In the table that follows, 6 crystals that contain magnesium are listed together with their volume per atom, band gap and Fermi velocity. These values were not measured but calculated, with PBEsol in GPAW.

```
crystal                volume per atom (Å³)  band gap (eV)  mean Fermi velocity (×10⁵ m/s)
LaCeMg2 (Heusler)                     28.50           0.00                             0.9
MgZnTe2 (R-3m)                        24.24           0.00                             4.5
MgAgBi (half-Heusler)                 24.28           0.00                             8.4
Mg3Au (P-6m2)                         20.43           0.00                             8.7
MgZnAgSi (F-43m)                      16.43           0.00                             9.3
MgGaCd (I-4m2)                        22.76           0.00                            11.1
```

- Of all the crystals listed, LaCeMg2 had the largest volume per atom and MgZnAgSi the smallest.
- The Fermi velocity and the volume per atom largely ran against each other: a higher Fermi velocity usually came with a smaller volume per atom.
- One exception was MgAgBi: its Fermi velocity was higher than that of MgZnTe2 (8.4 ×10⁵ m/s against 4.5 ×10⁵ m/s), yet its volume per atom, 24.28 Å³, was larger than the 24.24 Å³ of MgZnTe2.

Band gaps calculated with PBEsol are usually smaller than measured ones.